**Data on band gap and effective hole mass for crystals that contain arsenic**

Using VASP 6.6.1 with r2SCAN, we calculated the band gap and effective hole mass of 6 crystals that contain arsenic, and the results are collected in the table. All crystal structures had been relaxed with PBEsol before these calculations. Values of mean atomic mass follow from the formula alone.

| crystal | band gap (eV) | hole mass (mₑ) | mean atomic mass (u) |
|---|---|---|---|
| Au3AsS3 (R3c) | 1.52 | 0.800 | 108.86 |
| PdAs2 (C2/c) | 0.53 | 0.231 | 85.42 |
| CdAgAsO4 (Cmcm) | 0.57 | 1.732 | 51.31 |
| Al4SbAs2P (Pmm2) | 0.99 | 0.350 | 51.31 |
| Sc2AsN (P3m1) | 1.27 | 4.726 | 44.71 |
| BAs (zinc blende) | 1.37 | 0.219 | 42.87 |

Values of band gap range from 0.53 eV for PdAs2 up to 1.52 eV for Au3AsS3. Here, mean atomic mass and band gap show no consistent connection.